# Calculated change in volume per atom and substitution energy of copper-doped crystals

The table below lists the change in volume per atom and substitution energy of 15 copper-doped crystals, all calculated with HSE06 in the unnamed plane-wave code.

```
crystal   crystal structure                      defect  change in volume (%)  substitution energy (eV)
AlPt3                P4/mbm  Cu-doped, cell of 32 atoms                 -0.56                     0.188
CdO               rock salt  Cu-doped, cell of 32 atoms                 -1.19                     1.381
Ti2PdPt9             P4/mmm  Cu-doped, cell of 24 atoms                 -0.67                     0.448
SrNi2Ge            P6_3/mmc  Cu-doped, cell of 32 atoms                  0.68                     0.252
AlRu              CsCl type  Cu-doped, cell of 32 atoms                 -0.32                     2.848
In2Ag                I4/mcm  Cu-doped, cell of 24 atoms                 -1.49                     0.071
Ni2SiO4              spinel  Cu-doped, cell of 28 atoms                  0.27                     2.104
NbCr2           cubic Laves  Cu-doped, cell of 24 atoms                  0.06                    -0.193
TiAu                 P4/nmm  Cu-doped, cell of 32 atoms                 -0.81                     0.626
Mg4Pd3                  R-3  Cu-doped, cell of 28 atoms                  0.04                     1.506
Ga5Ni                I4/mcm  Cu-doped, cell of 24 atoms                  1.71                     1.067
Al4Ni3Rh             P4/mmm  Cu-doped, cell of 32 atoms                  0.67                     0.973
PtSi                   Pnma  Cu-doped, cell of 32 atoms                 -0.51                     1.878
BaMgF4               Cmc2_1  Cu-doped, cell of 24 atoms                  0.12                     5.466
CdTe               wurtzite  Cu-doped, cell of 36 atoms                 -1.84                     1.698
```

Of all the entries, Cu-doped CdTe shows the smallest change in volume per atom and Cu-doped Ga5Ni the largest, with values of -1.84 % and 1.71 % respectively. No clear connection between the substitution energy and the change in volume per atom can be seen among these crystals. The 4 crystals that contain nickel have a mean change in volume per atom of 0.83 %, compared with -0.65 % for the others.